Results for crystals that contain hafnium: density of states near the Fermi level and Fermi velocity

We calculated density of states near the Fermi level and Fermi velocity for 8 crystals that contain hafnium. The method was PBE and the program was GPAW. The results are collected in the table below. Before these calculations, each structure had been relaxed with PBEsol. One column needs no calculation at all. The mean atomic mass comes straight from the chemical formula.

| crystal | DOS within 0.2 eV of the Fermi level (states/eV per atom) | mean Fermi velocity (×10⁵ m/s) | mean atomic mass (u) |
|---|---|---|---|
| SrHfBr2 (P-3m1) | 0.5 | 3.13 | 106.5 |
| HfH2 (I4/mmm) | 0.2 | 5.01 | 60.2 |
| ZrHf3 (Pmm2) | 0.8 | 3.33 | 156.7 |
| HfV (WC type) | 1.4 | 2.41 | 114.7 |
| HfWSnC (R3m) | 0.5 | 4.83 | 123.3 |
| HfTaN2 (P-3m1) | 0.4 | 4.90 | 96.9 |
| HfCu (CsCl type) | 1.4 | 2.63 | 121.0 |
| HfTiC (R3m) | 0.6 | 3.24 | 79.5 |

On the whole, a higher Fermi velocity goes with a lower density of states near the Fermi level in this table. A few crystals may not follow this. ZrHf3 and SrHfBr2 go against this tendency. ZrHf3 has the higher Fermi velocity of the two (3.33 ×10⁵ m/s and 3.13 ×10⁵ m/s), but its density of states near the Fermi level of 0.8 states/eV per atom is higher than that of SrHfBr2, which is 0.5 states/eV per atom.